# Films with (010) faces and their mean nearest-neighbour distance and surface energy

For 15 films with (010) faces we ran MACE-MPA-0 calculations in MACE. The table shows the resulting mean nearest-neighbour distance and surface energy.

| crystal | crystal structure | film | mean nearest-neighbour distance (Å) | surface energy (J/m²) |
|---|---|---|---|---|
| PtOsO4(010) | Cmmm | 12.9 Å | 1.979 | 0.736 |
| AlGaIn4N6(010) | Cm | 5.1 Å | 2.011 | 1.578 |
| Ca2CuO3(010) | Immm | 7.6 Å | 2.057 | 1.028 |
| MgCd3O4(010) | Amm2 | 13.0 Å | 2.081 | 0.720 |
| TaNb2C3(010) | Immm | 8.9 Å | 2.167 | 1.685 |
| Fe2SbAsS2(010) | Pc | 5.8 Å | 2.244 | 0.736 |
| Zr6CN5(010) | Cmmm | 13.7 Å | 2.262 | 1.448 |
| TiNiSi(010) | Pnma | 3.6 Å | 2.358 | 2.252 |
| Al4GaAs5(010) | Cm | 8.0 Å | 2.452 | 0.631 |
| MgZn2Se3(010) | Imm2 | 6.1 Å | 2.454 | 0.316 |
| CuTe2Br(010) | P2_1/c | 9.6 Å | 2.495 | 0.201 |
| In2Ni3Sb2(010) | Cm | 8.1 Å | 2.560 | 0.851 |
| Pd3Ir(010) | P2_1/m | 5.8 Å | 2.678 | 1.858 |
| TaW2Mo3(010) | Cmm2 | 9.0 Å | 2.712 | 2.913 |
| TlAgTe(010) | Pnma | 7.3 Å | 2.945 | 0.174 |

The mean nearest-neighbour distance ranges from 1.979 Å for PtOsO4(010) up to 2.945 Å for TlAgTe(010). In this table there is no clear relation between mean nearest-neighbour distance and surface energy.